### Density, volume per atom and formation energy of crystals of space group Pm

Here are the density, volume per atom and formation energy of 8 crystals of space group Pm, as obtained from r2SCAN+D3(BJ) calculations with VASP.

| crystal | density (g/cm³) | volume per atom (Å³) | formation energy (eV/atom) |
|---|---|---|---|
| CdSn5O6 | 6.5 | 17.0 | -1.352 |
| Ge4Se7S | 5.4 | 22.5 | -0.190 |
| Ti4Te3Se5 | 5.5 | 24.4 | -0.991 |
| Hf2TeSe2S | 7.1 | 26.1 | -1.492 |
| GaIn3Se2S2 | 5.0 | 26.7 | -0.693 |
| Re2W2TeSe7 | 9.4 | 20.9 | -0.317 |
| ZrHfSn2S8 | 4.6 | 22.8 | -1.204 |
| Nb2Mo2Te3Se5 | 6.9 | 23.2 | -0.680 |

Ge4Se7S has the highest formation energy in the table at -0.190 eV/atom, and Hf2TeSe2S the lowest formation energy at -1.492 eV/atom. The volume per atom does not follow the formation energy in any clear way across these crystals.